## Crystals that contain aluminium and their calculated mean nearest-neighbour distance and formation energy

Calculations with PET-MAD-S 1.6 in UPET supply the mean nearest-neighbour distance and formation energy of the 15 crystals that contain aluminium shown below. The mean atomic mass is not a result of the calculations. It follows directly from the chemical formula.

<table>
<tr><th>crystal</th><th>structure</th><th>mean atomic mass (u)</th><th>mean nearest-neighbour distance (Å)</th><th>formation energy (eV/atom)</th></tr>
<tr><td>AlGa2SbAs2</td><td>Imm2</td><td>73.01</td><td>2.50</td><td>-0.381</td></tr>
<tr><td>Al3BAs4</td><td>Amm2</td><td>48.93</td><td>2.29</td><td>-0.325</td></tr>
<tr><td>Y6AlInN8</td><td>C2/m</td><td>49.21</td><td>2.33</td><td>-1.603</td></tr>
<tr><td>Al2CuAgTe4</td><td>Ama2</td><td>91.97</td><td>2.60</td><td>-0.376</td></tr>
<tr><td>Al3InB2N6</td><td>P3m1</td><td>25.12</td><td>1.75</td><td>-0.857</td></tr>
<tr><td>AlGaSbAs</td><td>Cm</td><td>73.35</td><td>2.52</td><td>-0.354</td></tr>
<tr><td>NaLiAl2S4</td><td>P3m1</td><td>26.52</td><td>2.26</td><td>-1.256</td></tr>
<tr><td>Al5Sb3As2</td><td>I-4m2</td><td>65.00</td><td>2.58</td><td>-0.375</td></tr>
<tr><td>YAlInN3</td><td>Imm2</td><td>45.45</td><td>2.17</td><td>-0.957</td></tr>
<tr><td>Mg14AlCd</td><td>P-6m2</td><td>29.98</td><td>3.11</td><td>-0.010</td></tr>
<tr><td>LuAl3</td><td>P6_3/mmc</td><td>63.98</td><td>2.82</td><td>-0.421</td></tr>
<tr><td>Al3InHg2Se8</td><td>C2</td><td>87.77</td><td>2.46</td><td>-0.771</td></tr>
<tr><td>ZnAlCuSb2</td><td>Pmmm</td><td>79.89</td><td>2.68</td><td>0.237</td></tr>
<tr><td>Al2Ga2InN5</td><td>R3m</td><td>37.83</td><td>1.93</td><td>-0.880</td></tr>
<tr><td>Lu3AlC</td><td>Pm-3m</td><td>112.78</td><td>2.54</td><td>-0.589</td></tr>
</table>

At the upper end of the range in formation energy stands ZnAlCuSb2, with 0.237 eV/atom. At the lower end stands Y6AlInN8, with -1.603 eV/atom. In general, a higher formation energy is accompanied by a larger mean nearest-neighbour distance, though the relation is not strict.

An exception is found in Al3BAs4 and LuAl3. The formation energy of Al3BAs4 is higher (-0.325 eV/atom against -0.421 eV/atom), but its mean nearest-neighbour distance, at 2.29 Å, is smaller than that of LuAl3, at 2.82 Å. A mean formation energy of -1.074 eV/atom is found for the 4 crystals that contain nitrogen, and one of -0.420 eV/atom for all other crystals in the table.